Table of surface energy, density of states near the Fermi level and work function for films with (101) faces

This entry collects the surface energy, density of states near the Fermi level and work function of 20 films with (101) faces. The values are results of PBEsol calculations performed with VASP 6.6.1.

```
crystal        crystal structure    film  surface energy (J/m²)  DOS within 0.2 eV of the Fermi level (states/eV per atom)  work function (eV)
BaIr2B2(101)              I4/mmm   3.7 Å                   1.62                                                        0.5               4.409
Hf2Ge(101)                I4/mcm   6.1 Å                   2.21                                                        1.0               3.516
SrNi2As2(101)             I4/mmm   7.6 Å                   0.89                                                        0.6               4.436
WSi2(101)                 I4/mmm   5.9 Å                   2.51                                                        0.6               5.052
La2CdPd2(101)             P4/mbm   7.0 Å                   1.18                                                        0.9               3.027
TiH2(101)                 I4/mmm   7.6 Å                   1.53                                                        0.5               4.225
La2BiO2(101)              I4/mmm  11.6 Å                   0.79                                                        0.1               1.734
FeBi2(101)                I4/mcm   4.4 Å                   0.60                                                        0.9               3.887
TlNi2S2(101)              I4/mmm  10.7 Å                   0.50                                                        0.9               4.879
SrCo2As2(101)             I4/mmm   3.7 Å                   1.13                                                        0.8               4.436
Zr2Si(101)                I4/mcm  10.3 Å                   2.18                                                        0.8               3.392
BaMn2P2(101)              I4/mmm   3.6 Å                   1.37                                                        0.9               4.000
ZrHfN2(101)             I4_1/amd   8.1 Å                   2.41                                                        0.5               2.616
MnSn2(101)                I4/mcm   8.2 Å                   0.96                                                        0.6               4.327
FeGe2(101)                I4/mcm   5.6 Å                   1.31                                                        0.7               4.494
RuSn2(101)                I4/mcm   4.2 Å                   1.14                                                        0.9               4.514
W2B(101)                  I4/mcm   3.6 Å                   3.57                                                        0.7               4.160
TiSb2(101)                I4/mcm  10.8 Å                   1.09                                                        0.6               4.259
YB2C2(101)                P4/mbm   5.8 Å                   2.14                                                        0.3               3.511
CsFe2As2(101)             I4/mmm   7.2 Å                   0.89                                                        0.8               3.570
```

Of the crystals in the table, W2B(101) has the highest surface energy, at 3.57 J/m², and TlNi2S2(101) the lowest, at 0.50 J/m². The surface energy and the density of states near the Fermi level do not appear to be related in any systematic way here. The mean surface energy is 2.44 J/m² for the 3 crystals that contain boron, as against 1.33 J/m² for the rest of the table.